## The surface energy, density of states near the Fermi level, mean nearest-neighbour distance and work function of films with (10-10) faces

The values in the table below are the surface energy, density of states near the Fermi level, mean nearest-neighbour distance and work function of 9 films with (10-10) faces, calculated with PBEsol using GPAW 26.7.0.

```
crystal,crystal structure,film,surface energy (J/m²),DOS within 0.2 eV of the Fermi level (states/eV per atom),mean nearest-neighbour distance (Å),work function (eV)
TiTa2C3(10-10),P-3m1,5.4 Å,4.19,0.63,2.0175,4.5
Ta2NbN3(10-10),P-62m,13.5 Å,3.56,0.40,2.0454,4.7
HfNbC2(10-10),R-3m,4.6 Å,4.13,0.58,2.0783,4.2
NbC(10-10),NiAs type,10.7 Å,2.89,0.49,2.1780,3.6
NiTe(10-10),NiAs type,3.4 Å,0.62,0.67,2.5504,4.4
MnNiTe2(10-10),P-3m1,10.4 Å,0.55,0.57,2.6012,4.6
ZnAl2(10-10),CdI2 type,7.3 Å,1.00,0.43,2.6594,4.2
Ti(10-10),hcp,10.1 Å,2.23,1.61,2.8067,3.9
Sr(10-10),hcp,3.6 Å,0.43,1.59,4.1481,2.7
```

Of all the crystals in the table, Sr(10-10) has the largest mean nearest-neighbour distance, at 4.1481 Å, while TiTa2C3(10-10) has the smallest, at 2.0175 Å. The mean nearest-neighbour distance and the surface energy broadly run against each other here, so that a larger mean nearest-neighbour distance usually comes with a lower surface energy. An example that does not follow the pattern is Ti(10-10), whose mean nearest-neighbour distance of 2.8067 Å exceeds the 2.5504 Å of NiTe(10-10), while the surface energy of Ti(10-10) (2.23 J/m²) is higher than that of NiTe(10-10) (0.62 J/m²).